Calculated density and volume per atom for crystals that contain silicon

The table lists 11 crystals that contain silicon together with their density and volume per atom. All values were calculated with LDA in SIESTA.

```
crystal,structure,density (g/cm³),volume per atom (Å³)
Ti2VMoSi8,C222,5.0,13.1
Ti3MoSi4,Pmmm,5.3,13.9
TiNi2PtSi4,Pm,7.4,13.2
Co3IrSi4,Pm,8.5,11.8
WMoSi4,Cmmm,8.3,13.1
Zr2TiTaSi4,Pmm2,6.7,16.1
Si5C3,P-43m,3.0,12.4
TaNbSi2,P4/mmm,8.4,16.3
HfNbCo4Mo2Si4,Pm,8.9,12.6
SiGe6Sn,P3m1,5.1,23.7
ZrSi,Cmmm,5.7,17.2
```

The density does not follow the volume per atom in any obvious way. Neither one rises or falls with the other across the table. The density follows from two numbers: the mean atomic mass and the volume per atom. Their ratio, taken in u per Å³ and multiplied by 1.6605, gives the density in g/cm³.